### Elastic constant C33 and Young's modulus of crystals that contain aluminium: calculated values

Calculations with MACE-MPA-0 in MACE gave the elastic constant C33 and Young's modulus of 14 crystals that contain aluminium, which the table reports.

```
crystal     structure  C33 (GPa)  Young's modulus (GPa)
Al4Ga3Tl         R-3m      59.35                     26
ScAl2Sb3        P-6m2      94.93                     56
Al2In2S3O3         R3     113.53                     54
AlInCu2O4        P3m1     155.32                     38
Al4NiCu2Pt     P4/mmm     161.54                     92
LaLuScAlO6         R3     168.64                    159
Zr2TaAlW4      P4/mmm     220.69                    116
TiTaAl3Co3       R-3m     258.38                    164
Mg2AlIn3O8       R-3m     261.86                    167
Hf4AlN3      P6_3/mmc     294.03                    282
Al2Ru          P4/mmm     299.31                    184
YAlOs3Si     P6_3/mmc     301.11                    179
TiAl3Co3W        R-3m     312.32                    179
TiAl2Ru3        P-3m1     357.91                    295
```

In most cases, a higher elastic constant C33 goes with a higher Young's modulus. The tendency does not hold for TiAl3Co3W compared with Hf4AlN3. Although the elastic constant C33 of TiAl3Co3W is higher, at 312.32 GPa against 294.03 GPa, its Young's modulus of 179 GPa is lower than the 282 GPa of Hf4AlN3.